Crystals of space group R3m: calculated elastic constant C13 and elastic constant C44

The following table gives calculated values for the elastic constant C13 and elastic constant C44 of 7 crystals of space group R3m. The calculations were carried out in VASP with PBEsol.

```
crystal  C13 (GPa)  C44 (GPa)
Cd5TeS4       39.7      13.23
CsGeCl3        8.4      13.33
CdPbSeS       52.0      30.88
MgCdSeS       48.9      37.96
ZnSnN2        76.3      50.78
ZnGeN2        83.8      70.54
ZnSiN2        95.6      78.13
```

In most cases, a crystal whose elastic constant C44 is higher also has an elastic constant C13 that is higher. The trend does not hold for CsGeCl3 and Cd5TeS4. Although the elastic constant C44 of CsGeCl3 is higher (13.33 GPa compared with 13.23 GPa), its elastic constant C13 of 8.4 GPa is lower than the 39.7 GPa of Cd5TeS4.